For 10 crystals with the Heusler structure, the density and lattice parameter a were calculated with PET-OMat-S, using UPET, and the results are collected in the table.

| crystal | density (g/cm³) | a (Å) |
|---|---|---|
| LiNi2Si | 6.00 | 5.53 |
| LiNi2Ge | 7.19 | 5.67 |
| ZnNi2Si | 7.61 | 5.69 |
| LiNi2Sn | 7.51 | 5.99 |
| AlFe2Sn | 7.94 | 5.99 |
| TaCo2Ag | 12.29 | 6.03 |
| InNi2Ag | 9.60 | 6.17 |
| ZrNi2Sn | 8.69 | 6.30 |
| MnCu2Sb | 8.05 | 6.30 |
| ScInAg2 | 7.94 | 6.80 |

The lattice parameter a and the density move mostly in the same direction: a larger lattice parameter a usually goes with a higher density. The tendency does not hold for ScInAg2 compared with TaCo2Ag. With 6.80 Å its lattice parameter a is larger than the 6.03 Å of TaCo2Ag, while its density of 7.94 g/cm³ is lower than 12.29 g/cm³. LiNi2Sn and TaCo2Ag have nearly the same lattice parameter a, 5.99 Å and 6.03 Å, but clearly different density: 7.51 g/cm³ against 12.29 g/cm³.